**Calculated minimum direct gaps for crystals of space group Pmm2 that contain oxygen**

For 11 crystals of space group Pmm2 that contain oxygen, the table gives the minimum direct gaps as calculated with r2SCAN+rVV10 in VASP 6.6.1. Structures were not relaxed with the method used here but earlier, with PBE. The mean atomic mass follows from the chemical formula alone and did not need any calculation.

```
crystal     minimum direct gap (eV)  mean atomic mass (u)
BaSrZr2O6                      4.03                 50.34
BaCaTi2O6                      3.05                 36.91
KSn2BiO6                       2.42                 58.15
Ba3ZrTi2O9                     2.95                 49.53
HfSnPb2O6                      2.80                 80.76
Sr2ZrTiO6                      3.25                 41.03
Ba2ScNbO6                      1.88                 50.85
Zr2TeO3                        0.96                 59.67
Ba2TiSnO6                      2.72                 53.72
KTi2BiO6                       3.47                 43.98
Zr2SeO3                        1.93                 51.57
```

Looking at the minimum direct gap column, the largest value belongs to BaSrZr2O6 (4.03 eV) and the smallest to Zr2TeO3 (0.96 eV). In most cases, a crystal with a larger minimum direct gap has a lower mean atomic mass.

Compare HfSnPb2O6 with Ba2ScNbO6. The minimum direct gap of HfSnPb2O6 is larger (2.80 eV against 1.88 eV), while its mean atomic mass is higher (80.76 u against 50.85 u). A second exception involves BaSrZr2O6 and BaCaTi2O6. BaSrZr2O6 has the larger minimum direct gap (4.03 eV against 3.05 eV), yet its mean atomic mass of 50.34 u is higher than the 36.91 u found for BaCaTi2O6. Grouping the crystals helps here: the 5 that contain titanium have a mean minimum direct gap of 3.09 eV, the rest a mean of 2.34 eV.